Minimum optical phonon frequency, refractive index and effective electron mass in a set of crystals of space group C2/c

In the following table I have gathered the minimum optical phonon frequency, refractive index and effective electron mass of 7 crystals of space group C2/c, which were obtained from PBE calculations carried out in VASP.

\begin{tabular}{lrrr}
\hline
crystal & min. optical phonon at Γ (cm⁻¹) & long-wavelength refractive index & electron mass (mₑ) \\
\hline
Ag2CO3 & -80.5 & 2.0 & 0.93 \\
Li2PbO2 & -235.2 & 2.2 & 0.61 \\
K2CO3 & 61.6 & 1.5 & 0.60 \\
SiO2 & 60.7 & 1.5 & 0.55 \\
Na4B2O5 & 78.3 & 1.6 & 0.52 \\
NaMgBO3 & 55.8 & 1.6 & 0.46 \\
MgSiO3 & 116.8 & 1.7 & 0.43 \\
\hline
\end{tabular}

In most cases, the crystals with a higher minimum optical phonon frequency are the ones whose effective electron mass is smaller, so the two properties tend to change in opposite directions. When K2CO3 and NaMgBO3 are compared, the tendency is reversed: K2CO3 has the higher minimum optical phonon frequency, 61.6 cm⁻¹ against 55.8 cm⁻¹, yet its effective electron mass is larger, 0.60 mₑ against 0.46 mₑ. The two ends of the range of effective electron mass are Ag2CO3, with the largest effective electron mass of 0.93 mₑ, and MgSiO3, with the smallest effective electron mass of 0.43 mₑ. Whenever a frequency in the table is negative, it indicates an imaginary mode, and the structure is then not stable in this form.